For 16 point defects in crystals that contain oxygen, the table gives the maximum atomic spin moment and maximum gap near the Fermi level. The values come from calculations with HSE06@PBE, carried out in GPAW. A separate relaxation with r2SCAN supplied the crystal structures.

```
crystal   crystal structure                            defect  max. spin moment of an atom (μB)  max. gap near the Fermi level (eV)
Y2TaNbO8                 C2         P-doped, cell of 24 atoms                             0.268                                 1.8
K2WO4                  C2/m        Nb-doped, cell of 28 atoms                             0.374                                 4.2
YNbO4                  C2/c                           6.25% N                             0.246                                 2.8
GeO2                   Pbcn         N-doped, cell of 24 atoms                             0.301                                 3.3
Mg4ZnO5                C2/m        Ag-doped, cell of 30 atoms                             0.403                                 2.2
YTaO4                  P2/c                           12.5% N                             0.261                                 2.5
YClO                 P4/nmm        Zr-doped, cell of 24 atoms                             0.537                                 4.8
SiGe3O8                Cmmm         N-doped, cell of 24 atoms                             0.300                                 2.9
SnO2                      –                    7.14% P, sheet                             0.253                                 1.6
SiO2                     C2                           12.5% N                             0.286                                 3.9
MoPO5                  P4/n      Mo vacancy, cell of 27 atoms                             1.050                                 3.0
Si3GeO8                  C2  F interstitial, cell of 25 atoms                             0.386                                 4.0
BPO4                    I-4        Hg-doped, cell of 48 atoms                             0.189                                 5.1
YAlO3                   R32                           8.33% N                             0.250                                 2.7
Zn2PHO5                 P-1                          12.5% Sb                             0.322                                 2.3
Mg2Zr3O8             P6_3mc      Zr vacancy, cell of 25 atoms                             0.473                                 2.6
```

In these data, the maximum gap near the Fermi level and the maximum atomic spin moment appear unrelated. Averaged over the 3 crystals that contain phosphorus, the maximum atomic spin moment is 0.520 μB. For the remaining crystals the mean is 0.334 μB. Of all crystals in the table, the Mo vacancy in MoPO5 has the largest maximum atomic spin moment, at 1.050 μB. The smallest maximum atomic spin moment belongs to Hg-doped BPO4, at 0.189 μB.